Calculated net spin moment per atom and work function of films that contain vanadium

The following 13 films that contain vanadium were calculated with PBE in GPAW 26.7.0, and the table gives their net spin moment per atom and work function.

```
crystal	crystal structure	film	net moment per atom (μB)	work function (eV)
Sr2VO4(001)	I4/mmm	12.8 Å	0.115	1.90
Ta3V2N5(10-10)	–	8 Å, V at the surface	0.299	3.77
V2Mo3N5(11-20)	–	7 Å, V at the surface	0.229	3.92
Zr2TiVSi4(100)	–	8 Å, V at the surface	0.172	3.93
VAlBi(0001)	P3_112	7.2 Å	0.672	4.07
VNi2Cu3(111)	–	13 Å, V at the surface	0.350	4.08
TaVWSi6(001)	–	13 Å, V at the surface	0.107	4.30
VAg3(111)	Cu3Au type	4.8 Å	0.883	4.31
NbVO4(100)	Imm2	8.0 Å	0.333	4.33
VMnBi2(11-20)	P-3m1	4.2 Å	1.499	4.65
VCo2Si(110)	Heusler	8.0 Å	0.270	4.66
VO2(001)	P4_2/mnm	4.3 Å	0.111	4.94
V3Cr2B10(11-20)	–	8 Å, Cr at the surface	0.171	5.57
```

The largest net spin moment per atom in the table belongs to VMnBi2(11-20) (1.499 μB), the smallest to TaVWSi6(001) (0.107 μB). No clear dependence of the net spin moment per atom on the work function can be read from the table.